We look at 6 crystals of space group P-4m2 in this table. The minimum direct gap and effective hole mass were calculated with PBE, using VASP. Before these calculations, the structures had been relaxed with PBEsol.

```
crystal     minimum direct gap (eV)  hole mass (mₑ)
Al3GaIn2P6                    1.647           0.270
YTaO4                         2.856           1.344
RbTiCuN2                      1.247           1.465
NbBiO4                        0.869           0.773
YNbO4                         2.142           1.387
ScNbO4                        2.215           1.278
```

The minimum direct gap spans a range from 0.869 eV for NbBiO4 to 2.856 eV for YTaO4. In this table, the effective hole mass and the minimum direct gap show no clear relation.